We calculated the mean nearest-neighbour distance, density of states at the Fermi level and formation energy of 6 crystals of space group P4/mmm with PBE, using the unnamed code, and collect the values below. The mean atomic mass listed here is derived from the formula rather than calculated.

```
crystal    mean nearest-neighbour distance (Å)  DOS at the Fermi level (states/eV per atom)  formation energy (eV/atom)  mean atomic mass (u)
Sr2ZrNbO6                                 2.21                                          0.3                     −3.0114                  45.5
Ba2HfMnO6                                 2.16                                          0.1                     −2.7420                  60.4
TiAlBi2O6                                 2.07                                          0.3                     −1.9594                  58.9
Sr2SnPbO6                                 2.24                                          0.0                     −1.8452                  59.7
AlGaCo2                                   2.48                                          0.5                     −0.4273                  53.6
Fe5Co2Pd3                                 2.55                                          0.8                     −0.0278                  71.6
```

The mean nearest-neighbour distance spans from 2.07 Å for TiAlBi2O6 to 2.55 Å for Fe5Co2Pd3. As the mean nearest-neighbour distance grows, the formation energy tends to grow with it, though not in every case. An exception appears between Sr2ZrNbO6 (mean nearest-neighbour distance 2.21 Å, formation energy −3.0114 eV/atom) and TiAlBi2O6 (mean nearest-neighbour distance 2.07 Å, formation energy −1.9594 eV/atom). The mean nearest-neighbour distance is larger for Sr2ZrNbO6, but its formation energy is lower.